## Density and volume per atom of crystals that contain potassium

Listed below are 7 crystals that contain potassium together with their density and volume per atom. The values come from PET-OMAD-S calculations performed in UPET. The mean atomic mass column follows from the formula of each crystal and is included for reference.

```
crystal,structure,density (g/cm³),volume per atom (Å³),mean atomic mass (u)
K2NaScF6,Fm-3m,2.8,15.2,26
KNa,CsCl type,1.0,52.4,31
KSeCN,Pbcm,2.7,22.1,36
K4PCl,R-3m,1.6,37.4,37
KNaCu2Mo2N4,P-42m,4.7,15.5,44
KSrHfBiO6,F-43m,7.2,14.0,61
KInTeS,Pmm2,3.6,35.9,78
```

The volumes per atom range from 14.0 Å³ for KSrHfBiO6 to 52.4 Å³ for KNa. Taken as a whole, the entries with a higher density show a smaller volume per atom in most cases. One departure concerns KNaCu2Mo2N4 and K2NaScF6. The density is 4.7 g/cm³ for KNaCu2Mo2N4 and 2.8 g/cm³ for K2NaScF6, while the volume per atom is 15.5 Å³ and 15.2 Å³ respectively, so the volume per atom of KNaCu2Mo2N4 is larger despite the higher density. That KNaCu2Mo2N4 is denser than K2NaScF6 while having the larger volume per atom is explained by its heavier atoms. The mean atomic mass is 44 u for KNaCu2Mo2N4 and 26 u for K2NaScF6, and density is the ratio of mean atomic mass to volume per atom.